Table of minimum direct gaps: crystals with the zinc-blende structure

For 15 crystals with the zinc-blende structure, the table shows minimum direct gaps. These are results of PBE0 calculations run in VASP. Crystal structures were relaxed with PBEsol before these calculations. The column of mean atomic mass needs no calculation, only the formula.

| crystal | mean atomic mass (u) | minimum direct gap (eV) |
|---|---|---|
| HgTe | 164.1 | 0.62 |
| InAs | 94.9 | 1.05 |
| CdO | 64.2 | 1.65 |
| SnC | 65.4 | 2.30 |
| CuBr | 71.7 | 2.89 |
| ZnTe | 96.5 | 2.92 |
| ZnO | 40.7 | 3.07 |
| ZnSe | 72.2 | 3.17 |
| AlAs | 51.0 | 3.54 |
| ZnS | 48.7 | 4.16 |
| BAs | 42.9 | 4.86 |
| BP | 20.9 | 5.07 |
| MgS | 28.2 | 5.24 |
| SiC | 20.0 | 6.47 |
| BeS | 20.5 | 7.56 |

The smallest minimum direct gap is that of HgTe, 0.62 eV. The largest is that of BeS, 7.56 eV. Broadly, as the minimum direct gap rises here, the mean atomic mass falls. One exception: ZnTe has a larger minimum direct gap than CdO, 2.92 eV against 1.65 eV, but a higher mean atomic mass, 96.5 u against 64.2 u. There is no steady trend in the minimum direct gap across ZnO 3.07 eV, ZnS 4.16 eV, ZnSe 3.17 eV, ZnTe 2.92 eV, a series in which one element descends one group. Taking the 3 crystals that contain sulfur, the minimum direct gap averages 5.65 eV, against 3.13 eV for the remainder.